Films with (111) faces: mean nearest-neighbour distance and surface energy

Here are 20 films with (111) faces. Their mean nearest-neighbour distance and surface energy were calculated with PET-OMAD-S in UPET 0.3.1.

```
crystal        crystal structure    film  mean nearest-neighbour distance (Å)  surface energy (J/m²)
Pd(111)                      fcc  13.7 Å                               2.7356                  1.545
Al(111)                      fcc   9.2 Å                               2.8343                  0.952
ZnAg3(111)            Cu3Au type   9.2 Å                               2.8006                  1.003
CdF2(111)               fluorite   9.3 Å                               2.3337                  0.403
Zr3Al(111)            Cu3Au type   7.6 Å                               2.9865                  1.673
Mg2Ge(111)          antifluorite  14.7 Å                               2.7259                  0.640
Rb2PdCl6(111)              Fm-3m  22.8 Å                               2.5685                  0.067
Ca2Si(111)          antifluorite   4.1 Å                               3.0742                  0.494
Al3Cu(111)            Cu3Au type   4.5 Å                               2.6503                  0.865
PtSn2(111)              fluorite  11.3 Å                               2.7468                  0.611
Nb(111)                      bcc   8.6 Å                               2.6763                  2.401
K(111)                       bcc  12.2 Å                               4.3942                  0.106
HfAl3(111)            Cu3Au type   7.0 Å                               2.8152                  1.249
LiAu3(111)            Cu3Au type   6.9 Å                               2.7930                  0.913
Au(111)                      fcc  11.7 Å                               2.8756                  0.958
NbIr3(111)            Cu3Au type   6.8 Å                               2.6813                  2.692
Rh(111)                      fcc   8.7 Å                               2.6232                  2.173
TaRu3(111)            Cu3Au type   4.5 Å                               2.5575                  2.450
In2Pt(111)          antifluorite   7.3 Å                               2.7324                  0.820
Al2Pd(111)          antifluorite   6.9 Å                               2.4806                  1.141
```

The mean nearest-neighbour distance says little about the surface energy here.